**Band gap, ionisation energy and electron affinity for films with (110) faces that contain chlorine**

The table holds calculated band gap, ionisation energy and electron affinity. It covers 15 films with (110) faces that contain chlorine. The method is HSE06@PBE, and the program is GPAW 26.7.0. The structures used here come from an earlier relaxation with PBE.

```
crystal,crystal structure,film,band gap (eV),ionisation energy (eV),electron affinity (eV)
BaCaCl4(110),–,"10 Å, Ca at the surface",5.65,7.55,1.9
Cs2PtBr4Cl2(110),–,"8 Å, Cl at the surface",2.86,7.27,4.4
RbNaICl(110),P4mm,6.5 Å,4.98,6.62,1.6
Li2BrCl(110),P4/mmm,10.7 Å,6.48,7.80,1.3
NaCl(110),rock salt,6.0 Å,5.29,7.12,1.8
BaSrCl4(110),–,"10 Å, Sr at the surface",5.81,7.39,1.6
CsKSnCl6(110),F-43m,11.2 Å,3.95,8.27,4.3
CsTlICl(110),P4mm,3.5 Å,3.63,5.46,1.8
Li5I3Cl2(110),–,"11 Å, Cl at the surface",3.77,5.37,1.6
KCl(110),CsCl type,8.1 Å,5.36,6.54,1.2
RbKCl2(110),P4/mmm,16.4 Å,6.02,7.09,1.1
Cs2PbCl6(110),Fm-3m,3.8 Å,2.91,8.17,5.3
KNaCl2(110),–,"8 Å, K at the surface",5.58,6.61,1.0
K2BrCl(110),P4/mmm,13.1 Å,5.73,7.03,1.3
CsRbPtCl6(110),F-43m,14.7 Å,3.31,7.91,4.6
```

The electron affinity ranges from 1.0 eV for KNaCl2(110) to 5.3 eV for Cs2PbCl6(110). The electron affinities mostly run against the band gaps. A crystal with a larger band gap usually has a smaller electron affinity. BaCaCl4(110) and RbNaICl(110) run against this tendency. The band gap of BaCaCl4(110) is larger, at 5.65 eV against 4.98 eV. Yet its electron affinity is larger, at 1.9 eV against 1.6 eV. The mean electron affinity is 4.1 eV for the 5 crystals that contain caesium. For the remaining crystals it is 1.4 eV.